Calculated Poisson's ratio and transverse speed of sound of crystals of space group P-6m2

This section collects Poisson's ratio and transverse speed of sound for 13 crystals of space group P-6m2. The values are results of MACE-MPA-0 calculations carried out with MACE. Only the mean atomic mass is not a calculated quantity here. It is fixed by the formula.

```
crystal,Poisson's ratio,transverse speed of sound (km/s),mean atomic mass (u)
InAgSb2,0.42,1.09,117
Co4WMo3,0.40,2.14,88
In2CO,0.35,2.14,64
Y2Se2S,0.35,1.96,74
Y4P2O3,0.34,2.81,52
TaCo4Mo,0.33,2.73,85
Y2GaInO6,0.32,3.37,46
Li6CS,0.31,3.61,11
MnFe2Co,0.31,2.81,56
MnCoRh6,0.30,3.00,91
Fe2SiSn,0.27,3.06,65
ZrFe6SiGe5,0.25,3.40,63
YMn6Ge5Sn,0.20,3.21,69
```

The Poisson's ratio ranges from 0.20 for YMn6Ge5Sn to 0.42 for InAgSb2. There is a general tendency for the transverse speed of sound to be lower in crystals whose Poisson's ratio is higher.

Not every pair follows the rule. For Y2GaInO6 the Poisson's ratio is 0.32 and for MnCoRh6 it is 0.30, yet the transverse speed of sound of Y2GaInO6 (3.37 km/s) is higher than that of MnCoRh6 (3.00 km/s). A further exception appears for Li6CS and YMn6Ge5Sn. Here Li6CS has a higher Poisson's ratio, 0.31 compared with 0.20, but a transverse speed of sound that is higher, 3.61 km/s compared with 3.21 km/s.